We calculated outward shift of the neighbours and maximum shift of a host atom for 11 aluminium vacancies. The method was PBE, and the program was CP2K.

```
crystal    crystal structure                                                 defect  mean outward shift of neighbours (Å)  max. shift of a host atom (Å)
Al4AsP3                P-43m                           Al vacancy, cell of 31 atoms                                 -0.05                          0.257
Al3Ni                   Cmmm  Al vacancy (next to 10 Al and 2 Ni), cell of 31 atoms                                 -0.05                          0.203
Al2SbP                   R3m    Al vacancy (next to 1 P and 3 Sb), cell of 27 atoms                                 -0.32                          0.420
Al3SbAs2                P3m1            Al vacancy (next to 4 As), cell of 23 atoms                                 -0.14                          0.166
TiAl4Cu                 Cmmm             Al vacancy (site 3 of 5), cell of 23 atoms                                 -0.02                          0.193
Al6PN5                  P3m1             Al vacancy (site 1 of 6), cell of 35 atoms                                  0.43                          0.548
TiNb2Al9                C2/m             Al vacancy (site 2 of 5), cell of 35 atoms                                 -0.06                          0.164
ScAlSb2                  R3m                           Al vacancy, cell of 27 atoms                                 -0.08                          0.586
ScAl2            cubic Laves                           Al vacancy, cell of 23 atoms                                 -0.10                          0.109
Al5As2PN2                R3m             Al vacancy (site 5 of 5), cell of 29 atoms                                 -0.31                          0.328
AlGaInSb3               P3m1                           Al vacancy, cell of 23 atoms                                 -0.50                          1.961
```

Knowing the maximum shift of a host atom of a crystal here says little about its outward shift of the neighbours. The Al vacancy in AlGaInSb3 has the largest maximum shift of a host atom in the table, at 1.961 Å. The Al vacancy in ScAl2 has the smallest, at 0.109 Å. For the 4 crystals that contain antimony, the mean maximum shift of a host atom is 0.783 Å. For the rest it is 0.257 Å.